Calculations with PBEsol in GPAW give the volume per atom, effective electron mass and minimum direct gap of 13 crystals that contain aluminium, collected in the table below.

| crystal | volume per atom (Å³) | electron mass (mₑ) | minimum direct gap (eV) |
|---|---|---|---|
| AlGa4As5 (Imm2) | 23.0 | 0.041 | 0.7 |
| AlAs (Pa-3) | 21.0 | 0.044 | 0.3 |
| Ga3AlAs4 (Cm) | 23.0 | 0.049 | 0.7 |
| Al5InSb4As2 (P3m1) | 27.8 | 0.065 | 0.3 |
| Al3Ga3Sb4As2 (Cm) | 26.9 | 0.116 | 0.4 |
| LiAlTe2 (R3m) | 29.3 | 0.139 | 0.3 |
| AlInO3 (R3m) | 10.9 | 0.260 | 2.4 |
| Al6SbAs2P3 (C2) | 22.6 | 0.278 | 1.1 |
| Rb2NaAlF6 (Fm-3m) | 14.3 | 0.488 | 7.0 |
| KZr2AlO6 (Amm2) | 18.0 | 0.627 | 3.6 |
| YAlS3 (R32) | 20.8 | 0.671 | 1.8 |
| Al2AsPO8 (I-4) | 16.0 | 0.694 | 4.7 |
| SrTiAl2O6 (P4/mmm) | 9.9 | 0.886 | 0.9 |

Where the volume per atom is larger, the minimum direct gap is mostly smaller. The tendency has exceptions, among them KZr2AlO6 and SrTiAl2O6. Although the volume per atom of KZr2AlO6 is larger, at 18.0 Å³ against 9.9 Å³, its minimum direct gap is larger: 3.6 eV against 0.9 eV.

A word of caution: calculations like these do not show that each crystal can be made, and some have never existed outside of paper.